Here we compare Fermi velocity and density of states near the Fermi level for 11 crystals of two elements. The values come from calculations with LDA, run in Elk. Each crystal structure was first relaxed with PBEsol, then used in these calculations. The formula fixes the mean atomic mass. It is not an output of the calculations.

```
crystal            mean atomic mass (u)  mean Fermi velocity (×10⁵ m/s)  DOS within 0.2 eV of the Fermi level (states/eV per atom)
LiAl (Fd-3m)                       17.0                             5.4                                                       0.19
Al2Ni (I4/mmm)                     37.6                             8.0                                                       0.27
LuH2 (fluorite)                    59.0                             7.1                                                       0.20
SnC (rock salt)                    65.4                             6.7                                                       0.43
RuMo (WC type)                     98.5                             5.1                                                       0.89
LiPb (Fd-3m)                      107.1                             6.2                                                       0.42
InSb (rock salt)                  118.3                            10.1                                                       0.63
Ag2Pt (CdI2 type)                 136.9                             9.0                                                       0.35
TaMo (P4/nmm)                     138.4                             7.4                                                       0.58
IrRu (R-3m)                       146.6                             7.1                                                       0.89
Ta2Nb (CdI2 type)                 151.6                             3.9                                                       1.31
```

In most cases, the mean atomic mass is higher when the density of states near the Fermi level is higher. This is a tendency, not a law. One exception is RuMo compared with Ag2Pt. The density of states near the Fermi level of RuMo is higher (0.89 states/eV per atom against 0.35 states/eV per atom). Its mean atomic mass, 98.5 u, is still lower than the 136.9 u of Ag2Pt. The highest density of states near the Fermi level belongs to Ta2Nb (1.31 states/eV per atom). The lowest density of states near the Fermi level belongs to LiAl (0.19 states/eV per atom).